## Films that contain magnesium: ionisation energy, surface energy and band gap

Each row of the table is one of 12 films that contain magnesium. The columns give the ionisation energy, surface energy and band gap from LDA calculations. CP2K was used for all of them.

```
crystal           crystal structure    film  ionisation energy (eV)  surface energy (J/m²)  band gap (eV)
NaMgSb(001)                  P4/nmm   7.6 Å                    3.41                   0.30          1.210
MgZnSeS(11-20)                 P3m1   8.1 Å                    6.20                   0.47          2.533
MgTe(10-10)               NiAs type   7.2 Å                    6.06                   0.56          1.309
Mg2C(111)              antifluorite   9.4 Å                    2.81                   0.94          0.865
MgZnO2(110)                  P4/mmm   4.3 Å                    4.75                   1.04          1.168
Mg3Zn2O5(010)                  Immm   4.2 Å                    5.28                   1.10          2.216
MgSnO3(0001)                    R-3  14.1 Å                    6.19                   1.22          3.033
MgZn2CdO4(11-20)               P3m1   4.9 Å                    6.09                   1.22          1.572
MgF2(001)                    rutile   7.7 Å                    7.89                   1.37          5.816
MgSnN2(11-20)                   R3m   6.8 Å                    5.35                   1.61          0.394
MgSiO3(001)                    Pnma   9.5 Å                    7.13                   1.81          3.568
MgO(110)                  rock salt   8.8 Å                    4.75                   2.62          1.844
```

Crystals with a larger band gap mostly have a higher ionisation energy as well. This is a tendency, not a strict rule. Compare NaMgSb(001) with MgSnN2(11-20). The band gap of NaMgSb(001) is larger, 1.210 eV against 0.394 eV. But the ionisation energy of NaMgSb(001) is lower, 3.41 eV against 5.35 eV. Mg3Zn2O5(010) and MgTe(10-10) give another counterexample. Here Mg3Zn2O5(010) has a larger band gap than MgTe(10-10), at 2.216 eV versus 1.309 eV. But the ionisation energy of Mg3Zn2O5(010) is lower, at 5.28 eV versus 6.06 eV. The highest ionisation energy in the table is that of MgF2(001). The lowest is that of Mg2C(111).